Crystals of space group P6_3/mmc: mean nearest-neighbour distance and band gap

This table brings together 11 crystals of space group P6_3/mmc and their mean nearest-neighbour distance and band gap. The numbers come from PBE+D3 calculations run in CP2K. Unlike the other columns, the mean atomic mass needs no calculation: it comes straight from the formula.

| crystal | mean atomic mass (u) | mean nearest-neighbour distance (Å) | band gap (eV) |
|---|---|---|---|
| GaInTe3 | 113.47 | 2.838 | 0.00 |
| K3Sb | 59.76 | 3.538 | 0.44 |
| SrCa3 | 51.96 | 3.966 | 0.00 |
| SrO | 51.81 | 2.471 | 2.64 |
| MgSn3 | 95.11 | 3.281 | 0.00 |
| Au2Bi | 200.97 | 2.896 | 0.00 |
| AlAgO2 | 41.71 | 1.975 | 1.46 |
| SrIn3 | 108.02 | 3.231 | 0.00 |
| ZnSn3 | 105.38 | 3.233 | 0.00 |
| GaTe | 98.66 | 2.571 | 0.15 |
| NaS | 27.52 | 2.534 | 1.21 |

On the whole, crystals with a larger band gap have a smaller mean nearest-neighbour distance, though not every pair follows this. Not every crystal fits, though. K3Sb has a larger band gap than GaInTe3 (0.44 eV against 0.00 eV), yet a larger mean nearest-neighbour distance (3.538 Å against 2.838 Å). The mean nearest-neighbour distance ranges from 1.975 Å for AlAgO2 up to 3.966 Å for SrCa3.